Density of states near the Fermi level and substitution energy of point defects in crystals that contain tungsten, calculated values

The table below gives the density of states near the Fermi level and substitution energy of 15 point defects in crystals that contain tungsten, as calculated with PBEsol in Quantum ESPRESSO 7.5.

| crystal | crystal structure | defect | DOS within 0.4 eV of the Fermi level (states/eV per atom) | substitution energy (eV) |
|---|---|---|---|---|
| WC | WC type | O-doped, −1.5% biaxial strain in the (0001) plane, cell of 36 atoms | 0.1 | −1.7 |
| WMo7 | Im-3m | Hf-doped, cell of 32 atoms | 0.6 | −0.5 |
| W | bcc | Nb-doped, cell of 32 atoms | 0.5 | −0.3 |
| Ta2RuW | P4/mmm | Hf-doped, cell of 32 atoms | 0.5 | −0.2 |
| ZrWCO | R3m | Hf-doped, cell of 28 atoms | 0.3 | 0.0 |
| TaWN2 | Pmm2 | C-doped, cell of 32 atoms | 0.4 | 0.3 |
| WSiC2 | P6_3mc | Al-doped, cell of 32 atoms | 0.4 | 0.3 |
| TiWSi4 | F222 | Hf-doped, cell of 36 atoms | 0.3 | 0.5 |
| W2MoSi6 | Fmmm | Ge-doped, cell of 27 atoms | 0.1 | 0.7 |
| HfW2 | cubic Laves | Y-doped, cell of 24 atoms | 0.5 | 1.2 |
| Mg2WB6 | P6/mmm | Zn-doped, cell of 36 atoms | 0.2 | 1.3 |
| W2Si3C5 | R3m | B-doped, cell of 40 atoms | 0.3 | 1.4 |
| WN | WC type | S-doped, cell of 36 atoms | 0.5 | 2.0 |
| WMoC | I-4m2 | P-doped, cell of 30 atoms | 0.4 | 2.2 |
| TaW2N3 | R32 | Bi-doped, +2% biaxial strain in the (0001) plane, cell of 24 atoms | 0.4 | 6.1 |

Comparison of the density of states near the Fermi level with the substitution energy reveals no consistent tendency in either direction.

Defect energies are stated for neutral defects, with atoms exchanged with the pure elements.